Crystals with the rock-salt structure: bulk modulus and band gap

For 12 crystals with the rock-salt structure, we calculated the bulk modulus and band gap with AM05 in SIESTA 5.4.2, and the results are collected in the table below.

| crystal | bulk modulus (GPa) | band gap (eV) |
|---|---|---|
| KCl | 16 | 5.2 |
| MgO | 142 | 4.4 |
| KI | 10 | 4.1 |
| NaH | 22 | 3.6 |
| KH | 13 | 3.3 |
| SrO | 93 | 3.2 |
| LiH | 37 | 2.8 |
| NbN | 335 | 0.0 |
| YBi | 61 | 0.0 |
| VN | 338 | 0.0 |
| ZrC | 237 | 0.0 |
| TaB | 272 | 0.0 |

- Crystals with a higher bulk modulus tend to have a smaller band gap.
- One departure from this trend involves MgO and KH: although the bulk modulus of MgO is higher (142 GPa versus 13 GPa), its band gap, 4.4 eV, is larger than that of KH, 3.3 eV.
- Separating the 3 crystals that contain potassium from the rest gives mean band gaps of 4.2 eV and 1.6 eV, respectively.